## Calculated minimum optical phonon frequency and Debye temperature, crystals of four elements

Runs in MACE 0.3.16 with MACE-MPA-0 gave the minimum optical phonon frequency and Debye temperature of the 15 crystals of four elements listed in the table.

| crystal | structure | min. optical phonon at Γ (cm⁻¹) | elastic Debye temperature (K) |
|---|---|---|---|
| FeNi2TeO6 | R3 | 146.4 | 497.7 |
| HfNbSi2O8 | I-4m2 | 144.4 | 589.5 |
| Mn2NiSnO6 | R3 | 143.5 | 522.3 |
| AlNiCuRu | P4mm | 135.9 | 402.8 |
| Fe2Co3Ni2Pd | Pmm2 | 119.9 | 450.6 |
| Ti5Mo2C3N4 | Cm | 90.6 | 795.3 |
| Ba2CaTi3O9 | Cmm2 | 83.5 | 424.1 |
| TiSiSn2O8 | C2/m | 82.9 | 660.7 |
| Ba2HfTaO6 | P4/mmm | 79.3 | 420.8 |
| ScFeBi2O6 | R3 | 78.0 | 333.1 |
| Zr4W3MoSi8 | Pm | 70.0 | 413.1 |
| MgSnPbSe3 | P3m1 | 46.7 | 212.2 |
| Al3In2Sb4As | Imm2 | 39.3 | 231.1 |
| ZrTiPb2O6 | Pmm2 | 37.4 | 246.8 |
| CsLaTa2O6 | Fm-3m | -97.3 | 375.7 |

Crystals with a higher Debye temperature mostly had a higher minimum optical phonon frequency as well. Against this tendency, the minimum optical phonon frequency of Ti5Mo2C3N4 (90.6 cm⁻¹) was lower than that of FeNi2TeO6 (146.4 cm⁻¹), even though Ti5Mo2C3N4 had the higher Debye temperature (795.3 K against 497.7 K). A negative frequency in the phonon table stood for an imaginary frequency, which meant that the structure was not stable in this form.